## Table of density, mean nearest-neighbour distance and formation energy for crystals that contain niobium

Calculations with PBEsol in VASP 6.6.1 supply the density, mean nearest-neighbour distance and formation energy of the 7 crystals that contain niobium shown below.

```
crystal                density (g/cm³)  mean nearest-neighbour distance (Å)  formation energy (eV/atom)
HfNb3N4 (Pm-3m)                   10.0                               2.2032                       −1.40
Ti3NbSi4 (Pm)                      4.9                               2.4734                       −0.81
Nb5CrGa2 (P-4m2)                   8.5                               2.5799                       −0.15
TaNb3Zn2Ge4Sb2 (I4mm)              8.7                               2.6937                       −0.12
ZrNbMo2Si4 (Pmmm)                  6.6                               2.5653                       −0.30
TaNb2V3N6 (P31m)                   7.2                               1.8941                       −0.95
Nb6InPt (P-4m2)                   10.3                               2.6262                       −0.23
```

The formation energy ranges from −1.40 eV/atom for HfNb3N4 to −0.12 eV/atom for TaNb3Zn2Ge4Sb2. A tendency is apparent: the formation energy is mostly higher in those crystals where the mean nearest-neighbour distance is larger. Compare HfNb3N4 and TaNb2V3N6: the mean nearest-neighbour distance is larger for HfNb3N4 (2.2032 Å against 1.8941 Å), whereas the formation energy of HfNb3N4 is lower (−1.40 eV/atom against −0.95 eV/atom). This does not follow the tendency.